### Calculated surface energy and mean nearest-neighbour distance of films that contain germanium

Using PET-OMat-S as implemented in UPET 0.3.1, we computed the surface energy and mean nearest-neighbour distance of 15 films that contain germanium. The table below summarizes these values.

| crystal | crystal structure | film | surface energy (J/m²) | mean nearest-neighbour distance (Å) |
|---|---|---|---|---|
| Hf3Ge2(100) | P4/mbm | 3.6 Å | 2.085 | 2.771 |
| ZrGe2(010) | Cmcm | 7.4 Å | 1.153 | 2.761 |
| LaCuGe(11-20) | P6_3/mmc | 8.6 Å | 1.205 | 2.652 |
| Ti2SiGe(010) | C2/m | 3.7 Å | 1.542 | 2.648 |
| HfTiSi3Ge(100) | C2 | 6.4 Å | 1.548 | 2.591 |
| WMoSi2Ge2(110) | P4mm | 9.3 Å | 1.699 | 2.582 |
| HfTiCu2Ge2(100) | I4mm | 3.7 Å | 1.800 | 2.558 |
| WMoSi3Ge(110) | P4mm | 9.1 Å | 1.819 | 2.557 |
| VMo4Si2Ge(101) | I4/mcm | 8.6 Å | 2.033 | 2.535 |
| Mn2FeGe(100) | Ama2 | 8.3 Å | 1.613 | 2.503 |
| NiPdGe(100) | P4/nmm | 5.4 Å | 1.438 | 2.418 |
| NiPtGe(100) | Pmmn | 4.2 Å | 1.198 | 2.376 |
| CoNiSiGe(010) | Pmn2_1 | 16.0 Å | 1.850 | 2.317 |
| Si5GeC2(11-20) | R3m | 8.2 Å | 0.693 | 2.078 |
| Ge2N2O(110) | Cmc2_1 | 19.7 Å | 1.313 | 1.797 |

Across these crystals, knowing the mean nearest-neighbour distance says little about the surface energy. The mean surface energy is 1.850 J/m² among the 3 crystals that contain molybdenum and 1.453 J/m² among the rest.